The electron affinity, minimum direct gap, surface energy and ionisation energy of films that contain scandium

Below are the electron affinity, minimum direct gap, surface energy and ionisation energy of 18 films that contain scandium. All values come from calculations with PBE in VASP 6.6.1.

\begin{tabular}{lrrrrrr}
\hline
crystal & crystal structure & film & electron affinity (eV) & minimum direct gap (eV) & surface energy (J/m²) & ionisation energy (eV) \\
\hline
YScAlN3(11-20) & P3m1 & 6.4 Å & 2.00 & 1.4 & 1.75 & 3.40 \\
YScN2(010) & C2/m & 6.7 Å & 2.07 & 1.1 & 2.04 & 3.06 \\
YSc2AlN4(11-20) & R3m & 6.4 Å & 2.16 & 1.5 & 1.93 & 3.49 \\
CuScO2(11-20) & P6\_3/mmc & 6.5 Å & 2.22 & 2.3 & 0.91 & 4.49 \\
ScAl3N4(010) & Cm & 6.5 Å & 2.53 & 2.5 & 1.69 & 5.01 \\
Sc2SeC(11-20) & P3m1 & 5.7 Å & 2.72 & 0.9 & 0.70 & 3.66 \\
Cs2KScCl6(110) & Fm-3m & 15.7 Å & 2.72 & 3.8 & 0.16 & 6.52 \\
ScTlS2(11-20) & P6\_3/mmc & 9.5 Å & 2.80 & 1.5 & 0.49 & 4.26 \\
YSc2InN4(100) & I-4m2 & 11.7 Å & 2.86 & 0.9 & 0.91 & 3.72 \\
ScPO4(100) & I-4 & 5.7 Å & 3.01 & 4.7 & 0.37 & 7.76 \\
Sc2AlN3(10-10) & P-3m1 & 13.4 Å & 3.04 & 1.0 & 2.90 & 3.91 \\
Sc2AlIn2N5(010) & Imm2 & 6.9 Å & 3.28 & 0.9 & 0.83 & 4.15 \\
Sc5InN6(100) & C2/m & 20.5 Å & 3.56 & 0.2 & 1.17 & 3.80 \\
ScAgS2(11-20) & R3m & 5.6 Å & 4.05 & 1.7 & 0.51 & 5.65 \\
Sc2GeTe2Se2(100) & Imm2 & 5.7 Å & 4.11 & 1.2 & 0.10 & 4.81 \\
ScAl2InO6(001) & P2\_1/c & 5.1 Å & 4.30 & 2.2 & 0.91 & 6.49 \\
ScAlO3(100) & C2/m & 10.6 Å & 4.48 & 3.6 & 1.57 & 7.34 \\
ScInS3(10-10) & P6\_3/mmc & 14.4 Å & 4.65 & 0.9 & 0.43 & 5.58 \\
\hline
\end{tabular}

On the whole, the ionisation energy and the minimum direct gap rise together: where the ionisation energy is higher, the minimum direct gap is mostly larger too. An exception can be seen in ScInS3(10-10) and YSc2AlN4(11-20). With an ionisation energy of 5.58 eV against 3.49 eV, ScInS3(10-10) has the higher ionisation energy, and still its minimum direct gap is smaller: 0.9 eV against 1.5 eV for YSc2AlN4(11-20).

Sc2AlIn2N5(010) and YScAlN3(11-20) also go against the tendency. The ionisation energy of Sc2AlIn2N5(010) is higher, 4.15 eV compared with 3.40 eV, but its minimum direct gap is smaller, with 0.9 eV against 1.4 eV for YScAlN3(11-20). If we take only the 4 crystals that contain oxygen, the mean minimum direct gap is 3.2 eV. The crystals outside this group give a mean of 1.4 eV. Of the crystals in the table, ScPO4(100) has the largest minimum direct gap (4.7 eV) and Sc5InN6(100) has the smallest minimum direct gap (0.2 eV).